## Crystals that contain molybdenum: densities of states near the Fermi level

I calculated the densities of states near the Fermi level of 19 crystals that contain molybdenum with r2SCAN in GPAW, and the table below lists the results. Before these runs, the structures were relaxed with PBEsol. Unlike the other columns, the mean atomic mass is not computed but read off the formula.

| crystal | mean atomic mass (u) | DOS within 0.2 eV of the Fermi level (states/eV per atom) |
|---|---|---|
| W2MoSi5Ge (Cm) | 75.19 | 0.08 |
| TiMoSi2Ge2 (C2) | 57.54 | 0.40 |
| TaMoC2 (Imm2) | 75.23 | 0.57 |
| Ta2Mo (P-3m1) | 152.62 | 0.89 |
| TiMoS3 (P2_1/m) | 48.00 | 0.33 |
| TaRuWMo (F-43m) | 140.45 | 0.69 |
| Ti3Ga4Mo3 (Amm2) | 71.03 | 0.36 |
| TiTaMo2 (Cmm2) | 105.18 | 1.03 |
| CrMoSi2 (P2_1) | 51.03 | 0.81 |
| ZnAlRe2Mo2 (Cm) | 109.45 | 0.53 |
| TaNbMo2 (Cmm2) | 116.44 | 0.63 |
| Ti2CoMo (P4/mmm) | 62.65 | 0.98 |
| MoP2 (C2/m) | 52.63 | 0.20 |
| TaNbW2Mo2 (Amm2) | 138.91 | 0.45 |
| TaWMoP3 (P-6) | 92.28 | 0.30 |
| Ti3Mo3Si4 (Amm2) | 54.38 | 0.70 |
| WMo (Cmmm) | 139.90 | 0.48 |
| CrMoGe2S2 (P2/m) | 59.55 | 0.57 |
| W7Mo (P-4m2) | 172.85 | 0.35 |

The density of states near the Fermi level of TiTaMo2, 1.03 states/eV per atom, is the highest density of states near the Fermi level here, while that of W2MoSi5Ge, 0.08 states/eV per atom, is the lowest density of states near the Fermi level. I find no clear relation between the density of states near the Fermi level and the mean atomic mass in this table.

TaRuWMo and Ti3Mo3Si4 have nearly the same density of states near the Fermi level (0.69 states/eV per atom and 0.70 states/eV per atom), but clearly different mean atomic masses (140.45 u and 54.38 u). I split the table: the 3 crystals that contain germanium average 0.35 states/eV per atom in density of states near the Fermi level, the remaining ones 0.58 states/eV per atom.